### Calculated electron affinity, minimum direct gap and ionisation energy for films with (110) faces

This entry lists 16 films with (110) faces together with their electron affinity, minimum direct gap and ionisation energy, which I obtained from PBE0@PBE calculations in GPAW. The geometries come from an earlier relaxation with PBEsol.

| crystal | crystal structure | film | electron affinity (eV) | minimum direct gap (eV) | ionisation energy (eV) |
|---|---|---|---|---|---|
| C(110) | diamond | 3.8 Å, H-capped | 0.61 | 4.24 | 4.8 |
| BaSrO2(110) | P4/mmm | 5.4 Å | 0.78 | 3.65 | 4.4 |
| CsI(110) | CsCl type | 19.1 Å | 0.83 | 5.20 | 6.0 |
| Na2BrCl(110) | P4/mmm | 8.7 Å | 1.26 | 6.62 | 7.9 |
| ZrHfO4(110) | I4_1/a | 3.6 Å | 1.34 | 6.36 | 7.6 |
| BaTe(110) | – | 10 Å, Ba at the surface | 1.92 | 3.21 | 4.9 |
| AlN(110) | rock salt | 17.2 Å | 2.69 | 3.19 | 5.9 |
| ZnS(110) | zinc blende | 15.1 Å | 2.98 | 4.28 | 7.3 |
| In2AsP(110) | – | 8 Å, As at the surface | 3.21 | 2.44 | 5.6 |
| CdSe(110) | zinc blende | 6.5 Å | 3.53 | 3.03 | 6.6 |
| ZnSe2(110) | Pa-3 | 4.4 Å | 3.56 | 2.94 | 6.3 |
| In5Sb2As3(110) | – | 11 Å, Sb at the surface | 3.58 | 1.55 | 5.1 |
| AlP(110) | zinc blende | 13.6 Å | 4.18 | 2.79 | 6.5 |
| K2PtCl6(110) | Fm-3m | 13.7 Å | 4.54 | 3.94 | 8.5 |
| ZnSnP2(110) | I-42d | 6.0 Å | 4.66 | 1.65 | 6.0 |
| PtSnS4(110) | Imma | 10.2 Å | 4.80 | 2.05 | 6.8 |

The minimum direct gap ranges from 1.55 eV for In5Sb2As3(110) to 6.62 eV for Na2BrCl(110). There is a tendency for the electron affinity to be smaller in crystals whose minimum direct gap is larger, but it does not hold for every pair.

An exception I find is K2PtCl6(110), whose minimum direct gap (3.94 eV) is larger than that of In2AsP(110) (2.44 eV) while its electron affinity (4.54 eV) is larger than that of In2AsP(110) (3.21 eV). The minimum direct gap hardly differs between C(110) (4.24 eV) and ZnS(110) (4.28 eV), while the electron affinity does, 0.61 eV against 2.98 eV.